## Calculated mean nearest-neighbour distance and band gap of crystals that contain titanium

For 8 crystals that contain titanium, mean nearest-neighbour distance and band gap were calculated with r2SCAN+D3(BJ) using the unnamed plane-wave code. The results are given below.

```
crystal             mean nearest-neighbour distance (Å)  band gap (eV)
SrTiO3 (R3c)                                       2.06           2.45
NaLaTi2O6 (P4/mmm)                                 2.08           2.43
BaSrTi2O6 (P4mm)                                   2.08           2.26
Ti4BrN4Cl3 (Fmm2)                                  2.16           0.89
Ti3CN2 (P-3m1)                                     2.11           0.00
HfTi3N4 (I4/mmm)                                   2.14           0.00
TiCu (P4/nmm)                                      2.56           0.00
TiAlCu2 (Heusler)                                  2.57           0.00
```

Crystals with a larger mean nearest-neighbour distance tend to have a smaller band gap. Compared with Ti3CN2, Ti4BrN4Cl3 has a larger mean nearest-neighbour distance (2.16 Å against 2.11 Å) but a larger band gap (0.89 eV against 0.00 eV), contrary to the tendency. The mean band gap is 2.38 eV among the 3 crystals that contain oxygen and 0.18 eV among the rest.